Crystals of space group P3m1 that contain selenium: elastic constant C33, density, bulk modulus and volume per atom

For 9 crystals of space group P3m1 that contain selenium the calculated elastic constant C33, density, bulk modulus and volume per atom are given below. The calculations used LDA and were run in Quantum ESPRESSO.

```json
[
  {"crystal": "Hg2SeS", "C33 (GPa)": 95.8, "density (g/cm³)": 8.09, "bulk modulus (GPa)": 61.38, "volume per atom (Å³)": 26.286},
  {"crystal": "HfSeS", "C33 (GPa)": 46.9, "density (g/cm³)": 7.30, "bulk modulus (GPa)": 39.98, "volume per atom (Å³)": 21.944},
  {"crystal": "Cd2TeSe", "C33 (GPa)": 82.1, "density (g/cm³)": 5.95, "bulk modulus (GPa)": 51.00, "volume per atom (Å³)": 30.119},
  {"crystal": "ZnCd2Te2Se", "C33 (GPa)": 88.8, "density (g/cm³)": 5.93, "bulk modulus (GPa)": 50.16, "volume per atom (Å³)": 29.159},
  {"crystal": "Zn2TeSe", "C33 (GPa)": 122.0, "density (g/cm³)": 5.77, "bulk modulus (GPa)": 62.52, "volume per atom (Å³)": 24.262},
  {"crystal": "BeCd2Te2Se", "C33 (GPa)": 105.6, "density (g/cm³)": 5.73, "bulk modulus (GPa)": 50.49, "volume per atom (Å³)": 27.451},
  {"crystal": "MgCd2Te2Se", "C33 (GPa)": 71.5, "density (g/cm³)": 5.28, "bulk modulus (GPa)": 46.03, "volume per atom (Å³)": 30.568},
  {"crystal": "ZrSeS", "C33 (GPa)": 49.6, "density (g/cm³)": 5.02, "bulk modulus (GPa)": 39.56, "volume per atom (Å³)": 22.280},
  {"crystal": "MgZn2Se3", "C33 (GPa)": 114.2, "density (g/cm³)": 4.78, "bulk modulus (GPa)": 64.36, "volume per atom (Å³)": 22.709}
]
```

- Of all entries, Zn2TeSe shows the highest elastic constant C33 (122.0 GPa) and HfSeS the lowest (46.9 GPa).
- Broadly, a higher elastic constant C33 comes with a higher bulk modulus in this table, although the pattern is not strict.
- For ZnCd2Te2Se and Cd2TeSe the order is different: ZnCd2Te2Se has the higher elastic constant C33 (88.8 GPa versus 82.1 GPa), while its bulk modulus (50.16 GPa) is lower than that of Cd2TeSe (51.00 GPa).
- Taking the 3 crystals that contain sulfur separately, their mean elastic constant C33 comes to 64.1 GPa, while the others average 97.4 GPa.